Data on films that contain oxygen: minimum direct gap and electron affinity

For 7 films that contain oxygen, the minimum direct gap and electron affinity were calculated with HSE06@PBE using GPAW, and the results are given below. Structures used here come from an earlier relaxation with PBEsol.

```
crystal         crystal structure    film  minimum direct gap (eV)  electron affinity (eV)
SnSiO4(110)                C222_1   5.1 Å                     4.66                     5.1
SrSb2O6(10-11)              P-31m  14.0 Å                     3.99                     4.2
SiO2(0001)                 P3_121   5.4 Å                     5.54                     4.2
MgZnO2(11-20)                 R3m   4.9 Å                     3.92                     3.2
HfO2(001)                  rutile   8.0 Å                     4.83                     1.7
Y2O3(0001)                  P-3m1  17.3 Å                     5.96                     1.6
Na2O(111)            antifluorite   9.6 Å                     2.99                     1.3
```

Sorting the crystals by electron affinity reveals no clear pattern in the minimum direct gap. Y2O3(0001) has the largest minimum direct gap, 5.96 eV, while Na2O(111) has the smallest, 2.99 eV.